# Formation energies for crystals that contain sulfur

The table lists the formation energies of 10 crystals that contain sulfur, calculated with PBE in VASP 6.6.1. Unlike the other columns, the mean atomic mass comes from the formula alone.

```
crystal      structure  mean atomic mass (u)  formation energy (eV/atom)
Li4CS6O           P31m                    21                      −0.454
Si2Ge2SN4O          Cm                    31                      −0.832
Li2Pd3SO8         R-3m                    35                      −0.823
Mg2ZnCdS4           Pm                    44                      −1.060
NbV2MoS8          Pmmm                    46                      −0.687
SrGeTeS6          P312                    53                      −0.341
RbHf2AlS4O2       Cmmm                    63                      −1.760
MgHgS2          P4/mmm                    72                      −0.634
BaHfSO2           P4mm                    76                      −2.816
Ca2Hg2CS           P-6                    88                      −0.110
```

In this table, the formation energy does not follow the mean atomic mass in any clear way.